Calculated band gaps for crystals of space group P6_3mc that contain iodine

This table lists the band gaps of 6 crystals of space group P6_3mc that contain iodine, as calculated with LDA in GPAW. Before these calculations, all structures were relaxed with PBE+D3(BJ). The mean atomic mass is not a calculated result but follows from the formula.

| crystal | band gap (eV) | mean atomic mass (u) |
|---|---|---|
| CdI2 | 2.14 | 122.1 |
| PbI2 | 2.03 | 153.7 |
| Hg3AsSe4I | 1.02 | 124.4 |
| In2SbI | 0.41 | 119.6 |
| WPI | 0.00 | 113.9 |
| MoPI | 0.00 | 84.6 |

In most cases, the crystals whose band gap is larger also have a higher mean atomic mass. Not every pair follows this. For CdI2, the band gap is larger than for PbI2 (2.14 eV against 2.03 eV), but the mean atomic mass is lower (122.1 u against 153.7 u). With LDA, calculated band gaps usually come out smaller than measured values.